### Defect formation energy, maximum shift of a host atom and outward shift of the neighbours, computed for hafnium vacancies

Calculations with PET-OMAD-S in UPET gave the defect formation energy, maximum shift of a host atom and outward shift of the neighbours of 10 hafnium vacancies shown in the table.

```
crystal     crystal structure                                              defect  defect formation energy (eV)  max. shift of a host atom (Å)  mean outward shift of neighbours (Å)
Zr2Hf4C3N3                 Cm  Hf vacancy (next to 3 C and 3 N), cell of 23 atoms                           6.1                            0.1                                  0.10
HfTi3CN3               P4/mmm                        Hf vacancy, cell of 31 atoms                           5.2                            0.1                                 -0.01
ZrHf3C4                  Pmmm          Hf vacancy (site 1 of 2), cell of 31 atoms                           9.3                            0.1                                  0.10
ZrHf5C6                  C2/m          Hf vacancy (site 1 of 3), cell of 23 atoms                           9.6                            0.1                                  0.10
SrHfRu2Si2               P4mm                        Hf vacancy, cell of 23 atoms                           1.6                            0.1                                 -0.01
Hf2Ta3C5                 R-3m                        Hf vacancy, cell of 29 atoms                           7.7                            0.1                                  0.07
Hf2CN                    R-3m          Hf vacancy (next to 6 C), cell of 31 atoms                           7.6                            0.1                                  0.06
HfN                 rock salt                        Hf vacancy, cell of 53 atoms                           2.0                            0.1                                  0.06
SrHfB2C2                P-3m1                        Hf vacancy, cell of 23 atoms                           2.0                            0.1                                 -0.04
Hf4Al3                 P6/mmm         Hf vacancy (15-fold site), cell of 27 atoms                           2.7                            0.1                                  0.03
```

- In most cases, the higher the defect formation energy, the larger the outward shift of the neighbours.
- The Hf vacancy in HfTi3CN3 departs from the tendency relative to the Hf vacancy in HfN: defect formation energy 5.2 eV against 2.0 eV, outward shift of the neighbours -0.01 Å against 0.06 Å. Its outward shift of the neighbours is thus smaller although its defect formation energy is higher.
- For the 3 entries that contain zirconium, the mean outward shift of the neighbours is 0.10 Å. It is 0.02 Å for all other entries.

Defect energies are for neutral defects, with atoms exchanged with the pure elements.